The data set covers 9 nickel-doped crystals. For each of them it gives the distance to the site's neighbours, change in volume per atom, substitution energy and density of states near the Fermi level, calculated with r2SCAN using the unnamed plane-wave code.

| crystal | crystal structure | defect | mean distance to neighbours (Å) | change in volume (%) | substitution energy (eV) | DOS within 0.4 eV of the Fermi level (states/eV per atom) |
|---|---|---|---|---|---|---|
| Ru | fcc | Ni-doped, cell of 27 atoms | 2.68 | -0.69 | 0.20 | 0.995 |
| Ti | hcp | Ni-doped, cell of 36 atoms | 2.84 | -1.40 | 0.10 | 1.158 |
| AlCuPt2 | P4/mmm | Ni-doped, cell of 32 atoms | 2.68 | -0.22 | 0.18 | 0.291 |
| CuAsS | Pnma | Ni-doped, cell of 24 atoms | 2.21 | -1.14 | 0.17 | 0.167 |
| CoCuSn4 | P4/mmm | Ni-doped, cell of 24 atoms | 2.69 | -1.22 | -0.72 | 0.408 |
| Al5FeCu4 | P4/mmm | Ni-doped, cell of 40 atoms | 2.46 | 0.19 | -0.67 | 0.265 |
| ThAl2 | cubic Laves | Ni-doped, cell of 24 atoms | 2.73 | -1.76 | 0.09 | 0.772 |
| Ir3Mo | P6_3/mmc | Ni-doped, cell of 24 atoms | 2.71 | -0.84 | 0.58 | 0.644 |
| Al2Ir | P4/mmm | Ni-doped, cell of 24 atoms | 2.55 | -1.13 | 1.07 | 0.303 |

A higher density of states near the Fermi level usually goes with a larger distance to the site's neighbours in this table, with some exceptions. Against this tendency, Ni-doped Ru has a higher density of states near the Fermi level than Ni-doped Ir3Mo (0.995 states/eV per atom against 0.644 states/eV per atom) but a smaller distance to the site's neighbours (2.68 Å against 2.71 Å). The 4 crystals that contain copper have a mean density of states near the Fermi level of 0.283 states/eV per atom. For the others, the mean is 0.774 states/eV per atom. At the top end of the density of states near the Fermi level range stands Ni-doped Ti with 1.158 states/eV per atom. The bottom end is Ni-doped CuAsS with 0.167 states/eV per atom. For the defects, which are all neutral, energies are given relative to the pure elements as the source and sink of atoms.